This section treats 16 crystals of space group P3m1. The table gives their density, volume per atom and elastic constant C13, each computed with PBE in GPAW.

| crystal | density (g/cm³) | volume per atom (Å³) | C13 (GPa) |
|---|---|---|---|
| GeSn2Te2Se | 6.00 | 29.7 | 20 |
| Al2InSb3 | 4.63 | 31.9 | 24 |
| GaBSbAs | 5.69 | 20.2 | 33 |
| Cd2HgTe3 | 6.19 | 36.1 | 22 |
| ZnHgSe2 | 6.50 | 27.1 | 32 |
| Na3Li3As2 | 2.36 | 21.1 | 7 |
| ZnHgS2 | 5.84 | 23.5 | 40 |
| La2LuYO6 | 7.02 | 15.1 | 79 |
| TiWC | 10.68 | 12.6 | 126 |
| SiGe2 | 4.24 | 22.7 | 27 |
| Cd2HgTe2S | 6.04 | 32.7 | 26 |
| SiGe3Sn2 | 4.92 | 27.2 | 26 |
| AlIn3N4 | 6.07 | 14.6 | 86 |
| MgGeN2 | 4.20 | 12.3 | 62 |
| NbVC | 6.85 | 12.6 | 115 |
| Zn2CdHgS4 | 5.12 | 23.2 | 40 |

On the whole, the elastic constant C13 falls as the volume per atom rises, although the trend admits exceptions. Cd2HgTe2S and Na3Li3As2 depart from the trend. With a volume per atom of 32.7 Å³, Cd2HgTe2S exceeds Na3Li3As2 (21.1 Å³), yet the elastic constant C13 of Cd2HgTe2S, 26 GPa, is higher than that of Na3Li3As2, 7 GPa. For the elastic constant C13, TiWC marks the upper end of the table at 126 GPa, and Na3Li3As2 marks the lower end at 7 GPa.